**Calculated elastic constant C12 and mean nearest-neighbour distance for crystals of space group R3m**

Below are calculated values of the elastic constant C12 and mean nearest-neighbour distance for 8 crystals of space group R3m, obtained with rev-vdW-DF2 in VASP. The mean atomic mass is not a result of the calculations but follows directly from the formula.

| crystal | C12 (GPa) | mean nearest-neighbour distance (Å) | mean atomic mass (u) |
|---|---|---|---|
| ZnSnS2 | 28.64 | 2.44 | 62 |
| ZnSnSeS | 24.87 | 2.50 | 74 |
| ScSbSe3 | 25.84 | 2.73 | 81 |
| HgSnS2 | 28.69 | 2.61 | 96 |
| BiSbTe3 | 17.83 | 3.09 | 143 |
| BP | 108.43 | 1.85 | 21 |
| WO2 | 174.71 | 2.05 | 72 |
| WSeS | 46.06 | 2.46 | 98 |

- On the whole, crystals with a higher elastic constant C12 tend to have a smaller mean nearest-neighbour distance, although the trend is not without exceptions.
- ScSbSe3 and ZnSnSeS go against this tendency: with an elastic constant C12 of 25.84 GPa, ScSbSe3 exceeds ZnSnSeS (24.87 GPa) in this respect, yet its mean nearest-neighbour distance, 2.73 Å, is larger than that of ZnSnSeS, 2.50 Å.
- The 4 crystals that contain sulfur have a mean elastic constant C12 of 32.06 GPa, compared with 81.70 GPa for the others.
- The elastic constant C12 is highest for WO2 (174.71 GPa) and lowest for BiSbTe3 (17.83 GPa).